### A table of maximum zone-centre phonon frequency without LO shift and extinction coefficient at 589 nm for crystals of two elements

The table below lists the maximum zone-centre phonon frequency without LO shift and extinction coefficient at 589 nm of 11 crystals of two elements, all calculated with r2SCAN in VASP.

| crystal | structure | max. phonon at Γ, no LO shift (cm⁻¹) | extinction coefficient at 589 nm |
|---|---|---|---|
| Al4C3 | R-3m | 886.13 | 0.0 |
| BP | zinc blende | 819.91 | 0.0 |
| PbO2 | rutile | 638.04 | 0.6 |
| FeSi2 | P4/mmm | 561.50 | 2.2 |
| WSi2 | P6_222 | 420.56 | 2.2 |
| MgO | rock salt | 405.88 | 0.0 |
| TiS2 | Fd-3m | 386.27 | 2.4 |
| GaAs | wurtzite | 266.40 | 0.2 |
| Ni3Pt | Cu3Au type | 260.38 | 4.5 |
| Pd3Sn | Cu3Au type | 198.33 | 4.8 |
| PbTe | NiAs type | 107.78 | 2.8 |

Next, compare maximum zone-centre phonon frequency without LO shift and extinction coefficient at 589 nm. In this table, a higher maximum zone-centre phonon frequency without LO shift usually goes along with a lower extinction coefficient at 589 nm. Exceptions do occur, such as PbO2 compared with MgO. With 638.04 cm⁻¹ against 405.88 cm⁻¹, PbO2 has the higher maximum zone-centre phonon frequency without LO shift, but its extinction coefficient at 589 nm (0.6) is higher than that of MgO (0.0).